**Films with (10-10) faces, calculated electron affinity and minimum direct gap**

The table lists electron affinity and minimum direct gap for 13 films with (10-10) faces, calculated with r2SCAN in the unnamed code.

| crystal | crystal structure | film | electron affinity (eV) | minimum direct gap (eV) |
|---|---|---|---|---|
| GaIn5N6(10-10) | P31m | 15.6 Å | 4.80 | 0.6 |
| Al3In3Sb2AsP3(10-10) | P31m | 6.3 Å | 4.51 | 1.2 |
| ZnS(10-10) | P6_3mc | 11.1 Å | 3.89 | 1.5 |
| InP(10-10) | wurtzite | 7.1 Å | 3.87 | 1.5 |
| Al2Ga2In2Sb3As3(10-10) | – | 7 Å, Sb at the surface | 3.77 | 0.4 |
| SiSn(10-10) | wurtzite | 11.0 Å, H-capped | 3.57 | 1.0 |
| Ge(10-10) | P6_3/mmc | 10.4 Å, H-capped | 3.49 | 1.0 |
| KBiS2(10-10) | R-3m | 4.8 Å | 3.43 | 0.8 |
| Al5GaN6(10-10) | P31m | 4.7 Å | 3.11 | 2.4 |
| HfSiO4(10-10) | P6_3mc | 5.1 Å | 2.70 | 5.2 |
| SrNiO3(10-10) | P6_3mc | 4.6 Å | 2.65 | 1.9 |
| Li2HCl(10-10) | R-3m | 6.7 Å | 1.42 | 3.7 |
| H4NF(10-10) | P6_3mc | 7.5 Å | 0.66 | 6.5 |

- The electron affinity is mostly smaller where the minimum direct gap is larger.
- Compare ZnS(10-10) with KBiS2(10-10). With 1.5 eV, ZnS(10-10) has the larger minimum direct gap (against 0.8 eV), yet its electron affinity of 3.89 eV is larger than the 3.43 eV of KBiS2(10-10).
- The 4 crystals that contain indium have a mean electron affinity of 4.24 eV. The others average 2.77 eV.
- Of all entries, GaIn5N6(10-10) has the largest electron affinity (4.80 eV) and H4NF(10-10) the smallest (0.66 eV).